The table lists formation energy and band gap for 10 crystals of four elements, calculated with PBE in VASP. The mean atomic mass is derived from the composition alone, not from the calculations.

```
crystal            formation energy (eV/atom)  mean atomic mass (u)  band gap (eV)
YInSi2O7 (C2)                         -2.7476                  33.8            3.5
Sr2MgWO6 (I4/m)                       -2.7719                  47.9            3.0
Y3Al2GaO9 (P-3m1)                     -2.9434                  35.6            2.8
YAlB2N4 (Pm)                          -0.9035                  24.2            1.1
Al2Ga3As3P2 (R3m)                     -0.4451                  55.0            0.9
Al6Sb2AsP3 (Pm)                       -0.3970                  47.8            0.7
MnZnAl9Mo (P-6m2)                     -0.0418                  38.3            0.0
ZrHfCoP (P2_1/m)                      -0.9368                  89.9            0.0
B4As2PN (R3m)                          0.0291                  29.8            0.0
MgZnPbN2 (P2/c)                        0.0879                  65.0            0.0
```

- As a rule, the entries with higher formation energies show smaller band gaps.
- Al6Sb2AsP3 and ZrHfCoP go against this: Al6Sb2AsP3 has the higher formation energy (-0.3970 eV/atom against -0.9368 eV/atom), yet its band gap is larger, 0.7 eV against 0.0 eV.
- For the remaining entries the mean band gap is 0.4 eV, against 3.1 eV for the 3 that contain oxygen.